### Maximum shift of a host atom and defect formation energy for a set of point defects in crystals that contain zinc

The table below lists the maximum shift of a host atom and defect formation energy of 10 point defects in crystals that contain zinc, all calculated with r2SCAN in the unnamed code.

| crystal | crystal structure | defect | max. shift of a host atom (Å) | defect formation energy (eV) |
|---|---|---|---|---|
| ZnNiCu2 | P4/mmm | Zn-on-Ni antisite, cell of 32 atoms | 0.06 | 0.3 |
| MgZnO2 | Pmc2_1 | Mg vacancy, cell of 31 atoms | 0.54 | 8.9 |
| Zn3CdHg3Te7 | R3m | Hg-on-Zn antisite (site 2 of 3), cell of 42 atoms | 0.18 | 0.6 |
| ZnGaAgSe3 | Cm | Se-on-Ag antisite, cell of 36 atoms | 0.44 | 1.9 |
| MgZn7O8 | Amm2 | Mg-on-Zn antisite (site 3 of 4), cell of 32 atoms | 0.02 | -2.4 |
| Zn2CdS3 | I-4m2 | S vacancy (next to 4 Zn), cell of 29 atoms | 0.55 | 4.2 |
| Zn2SeS | P3m1 | S-on-Se antisite (site 1 of 2), cell of 32 atoms | 0.09 | -0.3 |
| ZnCd3Se4 | P-43m | H interstitial, cell of 33 atoms | 0.64 | 2.1 |
| ZnCd5Te5S | P3m1 | Cd vacancy (site 3 of 5), cell of 35 atoms | 0.28 | 2.9 |
| ZnCO3 | R-3c | C interstitial, cell of 41 atoms | 0.74 | 4.9 |

On the whole, a larger maximum shift of a host atom goes along with a higher defect formation energy in this set. The trend breaks for the H interstitial in ZnCd3Se4 relative to the Mg vacancy in MgZnO2, where a larger maximum shift of a host atom (0.64 Å rather than 0.54 Å) comes with a defect formation energy that is lower, namely 2.1 eV rather than 8.9 eV.

The Mg vacancy in MgZnO2 and the S vacancy in Zn2CdS3 have nearly the same maximum shift of a host atom (0.54 Å and 0.55 Å), yet their defect formation energy differs clearly, at 8.9 eV and 4.2 eV. Looking at the defect formation energy, the extremes are the Mg vacancy in MgZnO2 at 8.9 eV and the Mg-on-Zn antisite in MgZn7O8 at -2.4 eV.